Crystals of four elements: mean nearest-neighbour distance and maximum atomic spin moment

Below are the mean nearest-neighbour distance and maximum atomic spin moment for 7 crystals of four elements, calculated with PBE+D3(BJ) as implemented in GPAW.

| crystal | mean nearest-neighbour distance (Å) | max. spin moment of an atom (μB) |
|---|---|---|
| V2W2TeS7 (P3m1) | 2.4069 | 0.75 |
| MgMnPCl (R3m) | 2.4891 | 3.74 |
| V2Pt2Se7S (P3m1) | 2.4929 | 1.39 |
| VMoTeS3 (P3m1) | 2.4310 | 0.60 |
| HfTaVSe6 (P3m1) | 2.5855 | 1.17 |
| Pt3ReSe2S6 (P2/m) | 2.4121 | 1.16 |
| Ti3VSe3S5 (P3m1) | 2.4382 | 0.80 |

The mean nearest-neighbour distance spans from 2.4069 Å for V2W2TeS7 up to 2.5855 Å for HfTaVSe6. As a rough rule in this table, the mean nearest-neighbour distance is larger for crystals whose maximum atomic spin moment is larger, although not every pair follows it. This does not hold for MgMnPCl and HfTaVSe6: the maximum atomic spin moment of MgMnPCl is larger (3.74 μB compared with 1.17 μB), but its mean nearest-neighbour distance is smaller, 2.4891 Å against 2.5855 Å.

Keep in mind that this kind of calculation says nothing about whether every one of these crystals can be made. Some are known only on paper.